### Poisson's ratio and maximum atomic spin moment for a set of crystals that contain manganese: calculated values

For 10 crystals that contain manganese, the Poisson's ratio and maximum atomic spin moment were calculated with PBE using CP2K. The results are collected in the following table.

| crystal | Poisson's ratio | max. spin moment of an atom (μB) |
|---|---|---|
| MnS (rock salt) | 0.2177 | 4.7 |
| Mn3Sb (Cu3Au type) | 0.2737 | 2.1 |
| MnPd (P4/mmm) | 0.3341 | 4.3 |
| MnIrSb (half-Heusler) | 0.3507 | 3.8 |
| MnF2 (rutile) | 0.3538 | 4.9 |
| MnZnSO (P3m1) | 0.3558 | 4.8 |
| MnCd (CsCl type) | 0.3621 | 4.1 |
| MnPtSb (half-Heusler) | 0.3655 | 4.5 |
| MnCdS2 (P-3m1) | 0.3731 | 4.7 |
| MnRh2Sn (Heusler) | 0.4062 | 4.1 |

No clear relation between the maximum atomic spin moment and the Poisson's ratio can be seen in this table. At the two ends of the range in Poisson's ratio are MnS, with 0.2177, and MnRh2Sn, with 0.4062.